## Calculated band gaps of crystals of space group Cm

The table below lists the band gaps of 12 crystals of space group Cm, as calculated with rev-vdW-DF2 in VASP. The geometries entering the workflow had already been relaxed using PBE, not the method of the property calculations. The mean atomic mass is not a calculated result. It follows directly from the chemical formula.

| crystal | mean atomic mass (u) | band gap (eV) |
|---|---|---|
| SiSn11 | 111.16 | 0.0 |
| YScGa4N6 | 41.40 | 2.5 |
| KScCd2F8 | 38.40 | 3.5 |
| SiGe11 | 68.92 | 0.0 |
| Cs4SnPbSe6 | 110.95 | 1.0 |
| Y2Sc3GaN6 | 38.87 | 0.5 |
| GaB5As6 | 47.78 | 0.5 |
| Y2Sc3AlN6 | 35.31 | 0.3 |
| Y2Sc3InN6 | 42.63 | 0.6 |
| AlGa2In3As6 | 80.03 | 0.0 |
| Si4SnC3 | 33.39 | 0.0 |
| InAlN2 | 42.45 | 1.1 |

The series Y2Sc3AlN6 0.3 eV, Y2Sc3GaN6 0.5 eV, Y2Sc3InN6 0.6 eV differs in a single element that descends one group, and along it the band gap goes up each time. Within this set of crystals, the band gap does not depend on the mean atomic mass in any evident manner.

The 3 crystals that contain silicon have a mean band gap of 0.0 eV, while the remaining crystals average 1.1 eV. With mean atomic mass values of 38.40 u and 38.87 u, KScCd2F8 and Y2Sc3GaN6 are close in this respect, but their band gap values of 3.5 eV and 0.5 eV set them clearly apart.